Below are 8 crystals of space group P3m1 that contain sulfur. The band gaps shown for them are optB88-vdW results from SIESTA. One point on the geometry. The structures come from an earlier relaxation with r2SCAN+D3(BJ). Keep in mind that the mean atomic mass is not computed. It is fixed by the formula.

```
crystal,band gap (eV),mean atomic mass (u)
Re2Mo2SeS7,0.000,72.3
TaWSe3S,0.000,105.6
NbWSe3S,0.000,91.0
TiSnSe2S2,0.152,64.8
GeSnSe2S2,0.244,68.9
ZrSnSe2S2,0.566,72.0
HfSnSe2S2,0.648,86.5
WMoSe3S,0.680,91.5
```

In the series TiSnSe2S2 0.152 eV, ZrSnSe2S2 0.566 eV, HfSnSe2S2 0.648 eV, one element is swapped for the next one down its group. Each swap raises the band gap. Put the band gap next to the mean atomic mass. No clear pattern shows up in this set.